The table below lists the formation energy, volume per atom and maximum atomic spin moment of 14 crystals of space group I-42m, calculated with PBE+U in VASP. Unlike the other columns, the mean atomic mass comes from the formula alone, not from the calculations.

| crystal | formation energy (eV/atom) | volume per atom (Å³) | mean atomic mass (u) | max. spin moment of an atom (μB) |
|---|---|---|---|---|
| NaFe3F10 | -2.55 | 10.7 | 27.2 | 4.4 |
| ScNi2F8 | -2.79 | 11.3 | 28.6 | 1.9 |
| ScMn2F8 | -3.30 | 12.0 | 27.9 | 4.3 |
| YCo2F8 | -3.02 | 12.2 | 32.6 | 3.1 |
| GdMn2F8 | -3.37 | 13.3 | 38.1 | 6.8 |
| Fe6PtGe2O9 | -1.36 | 13.8 | 45.5 | 3.7 |
| LaMn2F8 | -3.41 | 14.0 | 36.4 | 4.3 |
| Eu2Mn9Ru5 | 0.33 | 16.1 | 81.5 | 6.7 |
| La3Eu4Ni12Pt4 | -0.41 | 17.9 | 109.1 | 6.7 |
| EuCo4Sn6 | -0.22 | 19.7 | 100.0 | 6.7 |
| EuIn2Ir4Ge4 | -0.47 | 19.7 | 131.0 | 6.7 |
| La5Gd2Pt16 | -1.05 | 20.7 | 179.6 | 6.9 |
| GdIr4Sn6 | -0.40 | 22.0 | 148.9 | 6.9 |
| Gd2Mg17Tc4 | 0.12 | 22.4 | 48.5 | 7.0 |

Sorting the table by formation energy shows the volume per atom mostly increasing along with it. Compare NaFe3F10 and LaMn2F8. The formation energy of NaFe3F10 (-2.55 eV/atom) is higher than that of LaMn2F8 (-3.41 eV/atom), but the volume per atom of NaFe3F10 (10.7 Å³) is smaller than that of LaMn2F8 (14.0 Å³). The 6 crystals that contain fluorine have a mean formation energy of -3.07 eV/atom, compared with -0.43 eV/atom for the rest.